Table of calculated maximum shift of a host atom, maximum gap near the Fermi level and outward shift of the neighbours for point defects in crystals that contain yttrium

Listed below are 8 point defects in crystals that contain yttrium together with their maximum shift of a host atom, maximum gap near the Fermi level and outward shift of the neighbours. Each value is the result of a PBE calculation performed in the unnamed code.

| crystal | crystal structure | defect | max. shift of a host atom (Å) | max. gap near the Fermi level (eV) | mean outward shift of neighbours (Å) |
|---|---|---|---|---|---|
| LuYAl2O6 | Imm2 | Lu vacancy, cell of 39 atoms | 0.18 | 4.67 | 0.18 |
| Y2O3 | Ia-3 | Y vacancy (site 1 of 2), cell of 39 atoms | 0.30 | 4.06 | 0.25 |
| La2Lu2Y2O9 | P3m1 | Lu-on-La antisite (site 2 of 2), cell of 45 atoms | 0.15 | 3.78 | -0.12 |
| YTaO4 | P2_1 | Ta-on-Y antisite, cell of 24 atoms | 0.28 | 3.44 | -0.18 |
| LaYNb2O8 | C2 | O vacancy (site 3 of 4), cell of 23 atoms | 0.19 | 2.72 | -0.08 |
| YSc2Al2InN6 | P1 | In-on-Sc antisite (site 1 of 2), cell of 36 atoms | 0.13 | 2.35 | 0.07 |
| YSc4InN6 | C2 | In-on-Sc antisite (site 1 of 4), cell of 36 atoms | 0.09 | 0.99 | 0.06 |
| YSc2InN4 | R3m | N vacancy (next to 3 In and 3 Y), cell of 31 atoms | 0.06 | 0.41 | 0.03 |

Of the crystals in the table, the Y vacancy in Y2O3 has the largest maximum shift of a host atom at 0.30 Å, and the N vacancy in YSc2InN4 the smallest at 0.06 Å. A larger maximum gap near the Fermi level mostly goes together with a larger maximum shift of a host atom in this table.

The tendency does not hold for the Lu vacancy in LuYAl2O6 and the Ta-on-Y antisite in YTaO4: with 4.67 eV the maximum gap near the Fermi level of the Lu vacancy in LuYAl2O6 is larger than the 3.44 eV of the Ta-on-Y antisite in YTaO4, while the maximum shift of a host atom of the Lu vacancy in LuYAl2O6, 0.18 Å, is smaller than that of the Ta-on-Y antisite in YTaO4, 0.28 Å. The comparison of the Lu-on-La antisite in La2Lu2Y2O9 with the O vacancy in LaYNb2O8 gives a further counterexample. Here the Lu-on-La antisite in La2Lu2Y2O9 has the larger maximum gap near the Fermi level (3.78 eV versus 2.72 eV), and its maximum shift of a host atom, at 0.15 Å, is nevertheless smaller than the value of 0.19 Å for the O vacancy in LaYNb2O8. The mean maximum shift of a host atom is 0.09 Å for the 3 crystals that contain indium and 0.22 Å for all other crystals in the table.